We calculated the density, volume per atom and band gap of 6 crystals that contain silver. The calculations used HSE06 and were run in VASP 6.6.1.

```
crystal      structure  density (g/cm³)  volume per atom (Å³)  band gap (eV)
TlAgS2           I-42d              6.1                  25.7          0.556
CdAg2GeTe4       I-42m              5.8                  32.4          0.570
AlAgHg2Te4       I-42m              6.6                  33.0          0.948
ZnCuAgSnSe4         C2              5.6                  25.0          0.965
Al3InAg4Se8         C2              5.1                  25.6          1.905
Zn2GaAgS4          I-4              4.4                  20.8          2.426
```

AlAgHg2Te4 has the highest density in the table, 6.6 g/cm³. Zn2GaAgS4 has the lowest, 4.4 g/cm³. In general, a higher density goes with a larger volume per atom. TlAgS2 and CdAg2GeTe4 break the tendency. With 6.1 g/cm³, TlAgS2 has a higher density than CdAg2GeTe4, which has 5.8 g/cm³. Yet the volume per atom of TlAgS2, 25.7 Å³, is smaller than that of CdAg2GeTe4, 32.4 Å³. Density equals mean atomic mass divided by volume per atom. In practice we use u and Å³ and multiply by 1.6605. The result is in g/cm³. Some of these crystals exist only on paper. The calculations do not show whether all of them can be made.